### Density of states near the Fermi level, mean nearest-neighbour distance and electron–phonon coupling constant of crystals that contain titanium

Each row of the table is one of 16 crystals that contain titanium. The columns give the density of states near the Fermi level, mean nearest-neighbour distance and electron–phonon coupling constant from r2SCAN calculations. The unnamed code was used for all of them.

| crystal | structure | DOS within 0.2 eV of the Fermi level (states/eV per atom) | mean nearest-neighbour distance (Å) | electron–phonon coupling λ |
|---|---|---|---|---|
| TiNbN | P3m1 | 0.27 | 2.1200 | 0.243 |
| Ti2TaSi6 | C222 | 0.28 | 2.5566 | 0.252 |
| Ti2GaC | R-3m | 0.31 | 2.2860 | 0.232 |
| TiNbAlC | P-6m2 | 0.33 | 2.3162 | 0.225 |
| TiNi3 | Cu3Au type | 0.36 | 2.5257 | 0.083 |
| HfTi2TaN4 | Pmm2 | 0.42 | 2.1600 | 0.576 |
| TiTaNbN3 | Amm2 | 0.48 | 2.1913 | 0.383 |
| Ti3VAl2N2 | P3m1 | 0.53 | 2.2316 | 0.371 |
| Ti2InN | R3m | 0.55 | 2.3126 | 0.420 |
| ZrTiGe | P-62m | 0.57 | 2.6968 | 0.204 |
| Ti5Ir3 | P4/mmm | 0.59 | 2.6838 | 0.555 |
| Ti4O | Pm-3m | 0.72 | 2.2454 | 0.386 |
| TiAg | P-3m1 | 0.78 | 2.8242 | 0.622 |
| TiRh3 | Cu3Au type | 0.82 | 2.7014 | 0.421 |
| ZrTiSi | P4/nmm | 0.83 | 2.7113 | 0.453 |
| TiTa2W | Heusler | 1.40 | 2.8095 | 1.046 |

The largest electron–phonon coupling constant in the table is that of TiTa2W. The smallest is that of TiNi3. A larger electron–phonon coupling constant usually means a higher density of states near the Fermi level in this table. The link is a tendency, not an exact one. Compare HfTi2TaN4 with Ti4O. The electron–phonon coupling constant of HfTi2TaN4 is larger, 0.576 against 0.386. But the density of states near the Fermi level of HfTi2TaN4 is lower, 0.42 states/eV per atom against 0.72 states/eV per atom.